Here we compare 6 crystals of space group P3m1 that contain fluorine in terms of their lattice parameter c, mean nearest-neighbour distance and minimum optical phonon frequency. The values were computed with WC, using SIESTA.

| crystal | c (Å) | mean nearest-neighbour distance (Å) | min. optical phonon at Γ (cm⁻¹) |
|---|---|---|---|
| CsHfTlF6 | 4.7908 | 2.1987 | 33.84 |
| CsKHfF6 | 4.7894 | 2.1917 | −30.87 |
| CuBiNF | 6.7601 | 2.0407 | 15.39 |
| InCuNF | 5.4562 | 2.0329 | −48.80 |
| ScCuNF | 5.5801 | 1.9498 | −108.34 |
| AlCuNF | 5.5567 | 1.8577 | −47.26 |

As a rule, crystals with a larger mean nearest-neighbour distance also tend to have a higher minimum optical phonon frequency, though the tendency is not strict. The tendency breaks down for CsKHfF6 and CuBiNF: CsKHfF6 has the larger mean nearest-neighbour distance of the two (2.1917 Å against 2.0407 Å), yet its minimum optical phonon frequency (−30.87 cm⁻¹) is lower than that of CuBiNF (15.39 cm⁻¹). Of the crystals in the table, CsHfTlF6 has the highest minimum optical phonon frequency, at 33.84 cm⁻¹, and ScCuNF the lowest, at −108.34 cm⁻¹. In phonon tables of this kind, a negative frequency should be read as an imaginary one, which tells us that the structure is not stable in this form.